For 14 point defects in crystals that contain copper, density of states near the Fermi level and distance to the site's neighbours were calculated with r2SCAN+SOC using the unnamed plane-wave code. The results are listed below.

| crystal | crystal structure | defect | DOS within 0.4 eV of the Fermi level (states/eV per atom) | mean distance to neighbours (Å) |
|---|---|---|---|---|
| SrCuO2 | P4/mmm | 12.5% Sb | 0.171 | 2.06 |
| Al3Cu2 | P-3m1 | Ge-doped, cell of 30 atoms | 0.246 | 2.53 |
| Cu2Sb | P4/nmm | 25% Pb | 0.297 | 2.80 |
| CuSn | NiAs type | Al-doped, cell of 32 atoms | 0.277 | 2.62 |
| BaCu6As2 | P4/mmm | Ge-doped, cell of 36 atoms | 0.296 | 2.44 |
| Al2Cu | I4/mcm | 6.25% Sb | 0.286 | 3.00 |
| LaCuO3 | R-3c | Ag-doped, cell of 40 atoms | 0.243 | 2.07 |
| Nb2Al3Cu | P6_3/mmc | 25% Pd | 0.345 | 2.52 |
| Cu3Pd | Cu3Au type | Au-doped, cell of 32 atoms | 0.311 | 2.62 |
| Cu3Pt | Cu3Au type | Pd-doped, cell of 32 atoms | 0.470 | 2.60 |
| Cu3Au | Cu3Au type | Zn-doped, cell of 32 atoms | 0.295 | 2.59 |
| Cu3Ag3Sn2 | Pm | 16.7% Ni | 0.270 | 2.80 |
| CuPd | CsCl type | Ag-doped, cell of 32 atoms | 0.693 | 2.61 |
| CuAu | P4/mmm | Pt-doped, cell of 32 atoms | 0.271 | 2.71 |

Distance to the site's neighbours does not follow density of states near the Fermi level in any clear way across this table. Of all entries, Ag-doped CuPd shows the highest density of states near the Fermi level and SrCuO2 with 12.5% Sb the lowest: 0.693 states/eV per atom against 0.171 states/eV per atom.